Calculated mean nearest-neighbour distance and density of crystals of three elements

The following table gives mean nearest-neighbour distance and density for 8 crystals of three elements. The values were obtained with PBE, as implemented in the unnamed plane-wave code. Calculations with PBE typically give slightly larger volumes than measurement, and correspondingly slightly lower densities.

| crystal | structure | mean nearest-neighbour distance (Å) | density (g/cm³) |
|---|---|---|---|
| ZrNb3B8 | P6/mmm | 2.0171 | 6.64 |
| ZnPb2F6 | I4/mmm | 2.2462 | 7.52 |
| Nb2AsP | Pc | 2.5700 | 7.18 |
| Cs3CeF6 | Fm-3m | 2.6254 | 3.96 |
| TaRuSb | half-Heusler | 2.6794 | 11.32 |
| ZnPb2Cl6 | I4/mmm | 2.6822 | 5.11 |
| BaPd2As2 | I4/mmm | 2.7700 | 7.64 |
| Sc4AlCu3 | Im-3m | 2.8583 | 4.59 |

- No clear link between the mean nearest-neighbour distance and the density is apparent in these data.
- In this set, ZrNb3B8 has the smallest mean nearest-neighbour distance, 2.0171 Å, and Sc4AlCu3 the largest, 2.8583 Å.
- The mean nearest-neighbour distance hardly distinguishes TaRuSb from ZnPb2Cl6, at 2.6794 Å and 2.6822 Å. The density, at 11.32 g/cm³ and 5.11 g/cm³, does.